For this exercise we take 10 crystals that contain vanadium and tabulate their band gap and volume per atom, values that were calculated with PBEsol+U using SIESTA.

<table>
<tr><th>crystal</th><th>structure</th><th>band gap (eV)</th><th>volume per atom (Å³)</th></tr>
<tr><td>TaVO5</td><td>I4mm</td><td>0.197</td><td>16.987</td></tr>
<tr><td>Ta3VO10</td><td>Pm</td><td>1.063</td><td>13.220</td></tr>
<tr><td>TaVO5</td><td>Pmm2</td><td>1.084</td><td>12.867</td></tr>
<tr><td>V2O5</td><td>C2/c</td><td>1.372</td><td>10.112</td></tr>
<tr><td>V2CdP4O14</td><td>P-1</td><td>1.380</td><td>11.816</td></tr>
<tr><td>V2ZnP4O14</td><td>P-1</td><td>1.401</td><td>11.394</td></tr>
<tr><td>Rb3VO8</td><td>I-42m</td><td>1.419</td><td>15.685</td></tr>
<tr><td>TaNb2VO10</td><td>P1</td><td>1.528</td><td>13.370</td></tr>
<tr><td>TaVO5</td><td>P2_1/m</td><td>1.606</td><td>12.850</td></tr>
<tr><td>NbVO5</td><td>Cm</td><td>1.661</td><td>13.021</td></tr>
</table>

In this set of crystals, knowing the volume per atom tells us little about the band gap. A similar volume per atom does not guarantee a similar band gap. For Ta3VO10 and NbVO5 the volume per atom is 13.220 Å³ and 13.021 Å³, but the band gap is 1.063 eV and 1.661 eV. Of all the crystals in the table, NbVO5 has the largest band gap, 1.661 eV, and TaVO5 (I4mm) the smallest, 0.197 eV.